Table of band gaps for crystals of space group Pmn2_1 that contain oxygen

I calculated the band gaps of 11 crystals of space group Pmn2_1 that contain oxygen with HSE06, using VASP, and the table lists the results. Before these calculations I relaxed the crystal structures with a different method, r2SCAN. Mean atomic masses are taken from the formula of each crystal. They are not calculated results.

```
crystal    band gap (eV)  mean atomic mass (u)
FeHO2              2.585                 22.21
LiYTi2O6           4.446                 28.76
YTi2CuO6           1.955                 34.42
LaSc2AlO6          5.357                 35.18
YTi2AgO6           2.914                 38.85
CdCu2SiO4          0.993                 41.45
VWO5               1.433                 44.97
YTi2AuO6           2.608                 47.76
Cu2HgSiO4          0.230                 52.47
TaNbO4             0.000                 56.31
TaIrO4             0.594                 72.86
```

- I find the largest band gap for LaSc2AlO6 and the smallest for TaNbO4, at 5.357 eV and 0.000 eV respectively.
- I see a general tendency for the band gap to be smaller in crystals whose mean atomic mass is higher.
- The band gap of LaSc2AlO6 is larger than that of FeHO2 (5.357 eV against 2.585 eV), even though LaSc2AlO6 has the higher mean atomic mass (35.18 u against 22.21 u).
- Another case that does not fit is YTi2AgO6 compared with YTi2CuO6. With 38.85 u against 34.42 u, YTi2AgO6 has the higher mean atomic mass, and still its band gap of 2.914 eV is larger than the 1.955 eV I obtain for YTi2CuO6.
- In the series YTi2CuO6 1.955 eV, YTi2AgO6 2.914 eV, YTi2AuO6 2.608 eV a single element descends its group, and the band gap rises at some steps and falls at others.